Listed here are 10 crystals of space group P2/c together with their lattice parameter a and lattice parameter b. All values were obtained from CHGNet 0.3.0 calculations carried out in the chgnet package.

<table>
<tr><th>crystal</th><th>a (Å)</th><th>b (Å)</th></tr>
<tr><td>NbInO4</td><td>4.9308</td><td>5.877</td></tr>
<tr><td>ScNbO4</td><td>4.8422</td><td>5.800</td></tr>
<tr><td>LuTaO4</td><td>4.9913</td><td>5.794</td></tr>
<tr><td>ZrSnO4</td><td>5.7237</td><td>5.722</td></tr>
<tr><td>NiWO4</td><td>4.6866</td><td>5.710</td></tr>
<tr><td>ZrWO4</td><td>5.6986</td><td>5.698</td></tr>
<tr><td>NbFeO4</td><td>4.7143</td><td>5.695</td></tr>
<tr><td>ZrTiO4</td><td>5.5489</td><td>5.568</td></tr>
<tr><td>TaAlO4</td><td>4.5646</td><td>5.514</td></tr>
<tr><td>TiVSi4</td><td>5.8199</td><td>4.719</td></tr>
</table>

Among these crystals, NbInO4 shows the largest lattice parameter b (5.877 Å), while TiVSi4 shows the smallest (4.719 Å). A trend linking the lattice parameter b to the lattice parameter a cannot be discerned among these values. The lattice parameter a of NiWO4 is 4.6866 Å, that of ZrWO4 is 5.6986 Å, even though their lattice parameter b is nearly identical (5.710 Å and 5.698 Å).